## Crystals that contain silicon: elastic constant C13 and minimum optical phonon frequency

Here are 15 crystals that contain silicon, with their elastic constant C13 and minimum optical phonon frequency as calculated with MACE-MPA-0 using MACE 0.3.16.

| crystal | structure | C13 (GPa) | min. optical phonon at Γ (cm⁻¹) |
|---|---|---|---|
| Ru4SiGe | P-6m2 | 194 | -93.3 |
| CoPdPt2Si8 | R-3m | 139 | -35.3 |
| MgCu2SiSe4 | P-3m1 | 37 | 15.6 |
| Pd2Ru2SiGe | P-6m2 | 183 | 24.6 |
| Co3Pt2Si10 | C2/m | 139 | 39.5 |
| Ni2Pt2MoSi4 | P3m1 | 127 | 40.9 |
| CdSiTeC | P3m1 | 33 | 50.1 |
| Cd4SiGeO8 | I-4 | 71 | 55.1 |
| Ni6SiGeSn | P-6 | 129 | 58.9 |
| BaSi3GeO9 | P-6c2 | 80 | 64.5 |
| TiNi4Si3 | R3 | 136 | 83.2 |
| Ir8Si7Ge | R3 | 202 | 89.5 |
| PdPtSi | P3m1 | 134 | 92.1 |
| ZrNiSi4 | R-3m | 67 | 103.6 |
| NbMoSiC | P3m1 | 181 | 119.0 |

Looking at minimum optical phonon frequency alone, NbMoSiC leads with 119.0 cm⁻¹, and Ru4SiGe trails with -93.3 cm⁻¹. As for minimum optical phonon frequency and elastic constant C13, the table gives no sign that one tracks the other.

Where a frequency in this table carries a minus sign, it stands for an imaginary frequency. That is the signal that this arrangement of atoms is not a stable one.